The work function and mean nearest-neighbour distance of films with (001) faces

This table gives calculated values of the work function and mean nearest-neighbour distance for 11 films with (001) faces, with every calculation done in the unnamed plane-wave code at the r2SCAN level.

| crystal | crystal structure | film | work function (eV) | mean nearest-neighbour distance (Å) |
|---|---|---|---|---|
| Zr3HfO8(001) | Immm | 3.5 Å | 5.797 | 2.050 |
| PdSe2(001) | Pa-3 | 9.5 Å | 4.963 | 2.450 |
| YP5(001) | P2_1/m | 5.2 Å | 4.750 | 2.244 |
| CoNi4Si5(001) | – | 14 Å, Co at the surface | 4.580 | 2.252 |
| NiSi(001) | – | 11 Å, Ni at the surface | 4.477 | 2.260 |
| Al2Ru(001) | Fddd | 6.6 Å | 4.458 | 2.569 |
| AlAg8(001) | I4/mmm | 8.1 Å | 4.275 | 2.811 |
| Ta2C(001) | Fd-3m | 8.8 Å | 4.054 | 2.149 |
| HfVN2(001) | Pmmn | 5.1 Å | 3.782 | 2.093 |
| TiSi2(001) | Fddd | 10.6 Å | 3.650 | 2.505 |
| Ti2N(001) | I4_1/amd | 8.8 Å | 3.597 | 2.056 |

The mean nearest-neighbour distance does not follow the work function in any obvious pattern across this set of crystals. At 2.811 Å, the mean nearest-neighbour distance of AlAg8(001) is the largest in the table, whereas Zr3HfO8(001) has the smallest mean nearest-neighbour distance, with 2.050 Å.